Fermi velocity and density of states near the Fermi level for a set of crystals that contain antimony

This table holds calculated values for 6 crystals that contain antimony. It gives their Fermi velocity and density of states near the Fermi level. PBEsol in ABINIT was used. The structures come from an earlier relaxation with PBE. Note on the mean atomic mass: it is taken from the formula. It was not calculated.

| crystal | structure | mean Fermi velocity (×10⁵ m/s) | mean atomic mass (u) | DOS within 0.2 eV of the Fermi level (states/eV per atom) |
|---|---|---|---|---|
| GaBSbAs | P3m1 | 8.454 | 69 | 0.4 |
| HfPbSbN | P3m1 | 8.202 | 130 | 0.4 |
| ZrPbSbN | P3m1 | 7.809 | 109 | 0.4 |
| ScSb | rock salt | 6.575 | 83 | 0.2 |
| GaInSbP | R3m | 3.608 | 84 | 0.2 |
| TiFeSb | half-Heusler | 1.696 | 75 | 1.8 |

The Fermi velocity ranges from 1.696 ×10⁵ m/s for TiFeSb to 8.454 ×10⁵ m/s for GaBSbAs. There is no clear link between the Fermi velocity and the mean atomic mass here.